**Crystals of the WC type: Fermi velocity and density of states near the Fermi level**

Using FLEUR MaX-R8.1 with PBE, we obtained the Fermi velocity and density of states near the Fermi level of 8 crystals of the WC type, listed in the table below. The crystal structures had been relaxed with LDA before these calculations. The mean atomic mass listed here is derived from the formula rather than calculated.

<table>
<tr><th>crystal</th><th>mean atomic mass (u)</th><th>mean Fermi velocity (×10⁵ m/s)</th><th>DOS within 0.2 eV of the Fermi level (states/eV per atom)</th></tr>
<tr><td>YSc</td><td>67</td><td>2.63</td><td>1.855</td></tr>
<tr><td>TiCu</td><td>56</td><td>3.05</td><td>0.986</td></tr>
<tr><td>LuY</td><td>132</td><td>3.10</td><td>1.690</td></tr>
<tr><td>TaCu</td><td>122</td><td>4.91</td><td>0.601</td></tr>
<tr><td>NbCu</td><td>78</td><td>5.11</td><td>0.775</td></tr>
<tr><td>AlCu</td><td>45</td><td>8.17</td><td>0.238</td></tr>
<tr><td>MgZn</td><td>45</td><td>10.98</td><td>0.291</td></tr>
<tr><td>BeAl</td><td>18</td><td>11.49</td><td>0.390</td></tr>
</table>

In most pairs of crystals, the one with the higher Fermi velocity has the lower density of states near the Fermi level. An exception appears between BeAl (Fermi velocity 11.49 ×10⁵ m/s, density of states near the Fermi level 0.390 states/eV per atom) and AlCu (Fermi velocity 8.17 ×10⁵ m/s, density of states near the Fermi level 0.238 states/eV per atom). The Fermi velocity is higher for BeAl, but its density of states near the Fermi level is higher. The Fermi velocity barely separates TiCu (3.05 ×10⁵ m/s) from LuY (3.10 ×10⁵ m/s), while the density of states near the Fermi level does: 0.986 states/eV per atom against 1.690 states/eV per atom.